## Crystals of space group R3m that contain tin compared by density, mean nearest-neighbour distance and density of states near the Fermi level

For this comparison I took 8 crystals of space group R3m that contain tin and calculated their density, mean nearest-neighbour distance and density of states near the Fermi level with LDA, using SIESTA. The mean atomic mass in the table follows from the formula alone, not from any calculation.

| crystal | density (g/cm³) | mean nearest-neighbour distance (Å) | DOS within 0.2 eV of the Fermi level (states/eV per atom) | mean atomic mass (u) |
|---|---|---|---|---|
| Si4Ge5Sn | 4.376 | 2.4212 | 0.07 | 59.4 |
| Si3Ge2SnC2 | 4.944 | 2.1344 | 0.24 | 46.5 |
| GeSn9 | 5.721 | 2.7596 | 0.07 | 114.1 |
| SnTeS | 6.130 | 2.8455 | 0.62 | 92.8 |
| NiSnSb2 | 6.400 | 2.5329 | 0.62 | 105.2 |
| VGaSn2 | 7.399 | 2.7790 | 0.89 | 89.5 |
| Cd4SnTe4Se | 7.473 | 2.9200 | 0.17 | 115.8 |
| InAu2Sn2Pb | 10.704 | 2.8460 | 0.35 | 158.9 |

The mean nearest-neighbour distances range from 2.1344 Å for Si3Ge2SnC2 up to 2.9200 Å for Cd4SnTe4Se. I see a general tendency for the density to be higher when the mean nearest-neighbour distance is larger. It is a tendency, not a law. Si4Ge5Sn and Si3Ge2SnC2 break the pattern. With 2.4212 Å, Si4Ge5Sn has the larger mean nearest-neighbour distance (against 2.1344 Å for Si3Ge2SnC2), while its density of 4.376 g/cm³ is lower than the 4.944 g/cm³ of Si3Ge2SnC2. With a mean nearest-neighbour distance of 2.8455 Å for SnTeS and 2.8460 Å for InAu2Sn2Pb, the two are nearly alike in that respect. Their densities, 6.130 g/cm³ and 10.704 g/cm³, are not.